Here are 11 point defects in crystals that contain oxygen. For each one the table gives the maximum gap near the Fermi level and maximum atomic spin moment. These are calculated values, from PW91 runs in SIESTA. The structures were relaxed beforehand with PBEsol.

| crystal | crystal structure | defect | max. gap near the Fermi level (eV) | max. spin moment of an atom (μB) |
|---|---|---|---|---|
| GeSn3O8 | Pmmm | Sn vacancy (site 2 of 3), cell of 23 atoms | 0.754 | 0.588 |
| Ba2CaWO6 | I4/m | K-doped, cell of 30 atoms | 2.918 | 0.096 |
| MgZn3O4 | P3m1 | Cu-doped, cell of 32 atoms | 0.763 | 0.576 |
| NaCuO | I4/mmm | Co-doped, cell of 36 atoms | 0.599 | 1.739 |
| KSrCO3F | P-6m2 | P-doped, cell of 42 atoms | 2.442 | 0.714 |
| Cr2O3 | R-3c | Cr interstitial, cell of 41 atoms | 0.363 | 2.613 |
| KCuO | I4/mmm | Cu vacancy, cell of 35 atoms | 1.478 | 0.178 |
| Mg2P2O7 | C2/m | Mg vacancy, cell of 32 atoms | 5.719 | 0.199 |
| Zn3CdO4 | Amm2 | Zn vacancy (site 2 of 2), cell of 31 atoms | 0.705 | 0.341 |
| Zn2AsHO5 | P-1 | Si-doped, cell of 36 atoms | 2.765 | 0.174 |
| Ti2CoNiO6 | R3 | Co-on-Ti antisite (site 1 of 2), cell of 40 atoms | 0.230 | 2.607 |

Compare the maximum atomic spin moment with the maximum gap near the Fermi level. In most cases the crystal whose maximum atomic spin moment is larger has the smaller maximum gap near the Fermi level. P-doped KSrCO3F and the Zn vacancy in Zn3CdO4 break the pattern. With 0.714 μB against 0.341 μB, P-doped KSrCO3F has the larger maximum atomic spin moment. Its maximum gap near the Fermi level of 2.442 eV is larger than the 0.705 eV of the Zn vacancy in Zn3CdO4. The Mg vacancy in Mg2P2O7 has the largest maximum gap near the Fermi level in the table, at 5.719 eV. The Co-on-Ti antisite in Ti2CoNiO6 has the smallest maximum gap near the Fermi level, at 0.230 eV.